The table below lists the maximum atomic spin moment and change in volume per atom of 11 point defects in crystals that contain magnesium, all of which were calculated with r2SCAN in VASP.

| crystal | crystal structure | defect | max. spin moment of an atom (μB) | change in volume (%) |
|---|---|---|---|---|
| Mg3WN4 | Pmn2_1 | Ta-doped, cell of 32 atoms | 0.169 | 0.68 |
| MgSiN2 | Pna2_1 | B-doped, cell of 32 atoms | 0.286 | -1.91 |
| MgZnCdO3 | Cm | 16.7% Ag | 0.336 | -0.53 |
| Mg3ZnO4 | P3m1 | Au-doped, cell of 32 atoms | 0.352 | 2.03 |
| Mg2Zn3O5 | Cm | 25% Au | 0.370 | 3.17 |
| MgZnO2 | Cm | 16.7% Cu | 0.666 | -0.30 |
| MgMoO4 | P2/c | 6.25% P | 0.759 | 8.43 |
| MgMnO3 | R-3 | Zn-doped, cell of 40 atoms | 2.806 | 0.22 |
| MgMn | CsCl type | Zn-doped, cell of 32 atoms | 4.119 | 0.24 |
| MgZn2CdO4 | Amm2 | Mn-doped, cell of 32 atoms | 4.395 | 0.50 |
| Mg3Te2Se | I-4m2 | 6.67% Mn | 4.410 | -0.32 |

Comparing the maximum atomic spin moment with the change in volume per atom, no clear relation between the two can be seen for these crystals. At 4.410 μB, the maximum atomic spin moment of Mg3Te2Se with 6.67% Mn is the largest in the table, whereas Ta-doped Mg3WN4 has the smallest maximum atomic spin moment, with 0.169 μB.